Formation energies for a set of crystals that contain nitrogen

For this exercise I calculated the formation energies of 11 crystals that contain nitrogen with PBE, running GPAW 26.7.0, and collected the results in the table below. The mean atomic mass column is taken from the formula, not from the calculations.

| crystal | structure | mean atomic mass (u) | formation energy (eV/atom) |
|---|---|---|---|
| Hf2CN | C2/m | 95.75 | -1.3906 |
| Ti2VMoN4 | Cm | 37.33 | -1.1463 |
| Ti2NbN3 | Immm | 38.44 | -1.4741 |
| Al2B2AsPN2 | P3m1 | 26.19 | -0.6212 |
| ZrTaCN | P4/mmm | 74.55 | -1.0294 |
| ZrRuN2 | P-3m1 | 55.08 | -0.3568 |
| HfTi2TaN4 | P3m1 | 63.90 | -1.4556 |
| Ge3N2O3 | Cmc2_1 | 36.74 | -0.7211 |
| Zr3Ge3N8 | C2 | 43.12 | -0.6309 |
| Ta2W3CN4 | P3m1 | 98.15 | -0.4873 |
| Sr3CrN3 | P6_3/m | 50.98 | -0.8055 |

No crystal in the table has a formation energy above that of ZrRuN2 (-0.3568 eV/atom) or below that of Ti2NbN3 (-1.4741 eV/atom). I find no clear connection between mean atomic mass and formation energy among these crystals. I split the table into the 3 crystals that contain titanium and the remaining ones. Their mean formation energies are -1.3587 eV/atom and -0.7553 eV/atom.